## Crystals that contain cobalt: calculated volume per atom, formation energy and maximum atomic spin moment

The volume per atom, formation energy and maximum atomic spin moment reported here for 6 crystals that contain cobalt are calculated values. I obtained them with PBE, as implemented in VASP, and list them in the table. I obtained the mean atomic mass from the chemical formula alone, not from the calculations.

```
crystal      structure  mean atomic mass (u)  volume per atom (Å³)  formation energy (eV/atom)  max. spin moment of an atom (μB)
CoNi2Pd         I4/mmm                    71                  12.1                        0.04                               1.9
V4CoP           P4/mcc                    49                  12.7                       -0.39                               0.0
La5Al2Co2Sn       Cmcm                    99                  26.3                       -0.37                               0.0
V2Fe8Co13B6      Fm-3m                    48                   9.9                       -0.22                               1.7
Mn2Co5RhB2      P4/mbm                    53                  10.7                       -0.11                               3.4
Hf3Co4Pb4         Immm                   145                  18.9                        0.21                               0.0
```

The maximum atomic spin moment and the volume per atom broadly run against each other in this table. A larger maximum atomic spin moment usually comes with a smaller volume per atom. The trend breaks down for CoNi2Pd relative to V2Fe8Co13B6. Its maximum atomic spin moment is larger, at 1.9 μB against 1.7 μB, but its volume per atom is larger, at 12.1 Å³ against 9.9 Å³.